**Computed mean nearest-neighbour distance and maximum atomic spin moment for films with (11-20) faces**

We computed the mean nearest-neighbour distance and maximum atomic spin moment of 7 films with (11-20) faces at the PBEsol level in Quantum ESPRESSO, and the table gathers the values.

```
crystal	crystal structure	film	mean nearest-neighbour distance (Å)	max. spin moment of an atom (μB)
NbVN2(11-20)	P-6m2	5.7 Å	1.99	0.46
Ni2Pd(11-20)	P-3m1	3.9 Å	2.38	0.91
Co2NiCu3(11-20)	–	7 Å, Ni at the surface	2.37	1.67
CoRh(11-20)	R-3m	5.2 Å	2.45	2.08
Ni(11-20)	hcp	7.3 Å	2.36	0.81
FeTe(11-20)	NiAs type	6.0 Å	2.53	2.06
Al3Co(11-20)	R-3m	5.6 Å	2.45	1.08
```

Crystals with a larger maximum atomic spin moment tend to have a larger mean nearest-neighbour distance as well, though not necessarily without exceptions. Compare Co2NiCu3(11-20) and Ni2Pd(11-20). Co2NiCu3(11-20) has the larger maximum atomic spin moment, 1.67 μB against 0.91 μB, yet the mean nearest-neighbour distance of Co2NiCu3(11-20), at 2.37 Å, is smaller than the 2.38 Å of Ni2Pd(11-20). The mean nearest-neighbour distance is largest for FeTe(11-20) (2.53 Å) and smallest for NbVN2(11-20) (1.99 Å).